Below are the maximum atomic spin moment and maximum gap near the Fermi level of 11 point defects in crystals that contain oxygen. They were calculated, not measured. The method was HSE06@PBE, and the program was GPAW. Before these calculations, all structures were relaxed with PBEsol.

| crystal | crystal structure | defect | max. spin moment of an atom (μB) | max. gap near the Fermi level (eV) |
|---|---|---|---|---|
| ZrHfO4 | P2_1/m | Y-doped, cell of 24 atoms | 0.26 | 5.143 |
| HfO2 | P2_1/c | 12.5% F | 0.18 | 4.543 |
| Ba3Sr3P4O16 | C2/m | N-doped, cell of 26 atoms | 0.26 | 3.946 |
| SiO2 | P2_1 | Sb-doped, cell of 36 atoms | 0.20 | 3.244 |
| La3YO6 | P3m1 | N-doped, cell of 30 atoms | 0.23 | 2.929 |
| Mg2SiO4 | P-3m1 | 12.5% N | 0.27 | 2.699 |
| Au2O3 | Fdd2 | N-doped, cell of 30 atoms | 0.31 | 2.475 |
| YNbO4 | P2/c | 12.5% N | 0.22 | 2.194 |
| NaNO2 | Imm2 | W-doped, cell of 32 atoms | 0.06 | 2.002 |
| Al2O3 | R-3c | 8.33% P | 0.29 | 1.865 |
| CsAgO | I4/mmm | 25% Pb | 0.13 | 1.817 |

N-doped Au2O3 has the largest maximum atomic spin moment of the table, 0.31 μB. W-doped NaNO2 has the smallest, 0.06 μB. The maximum atomic spin moment and the maximum gap near the Fermi level show no clear relation in this table.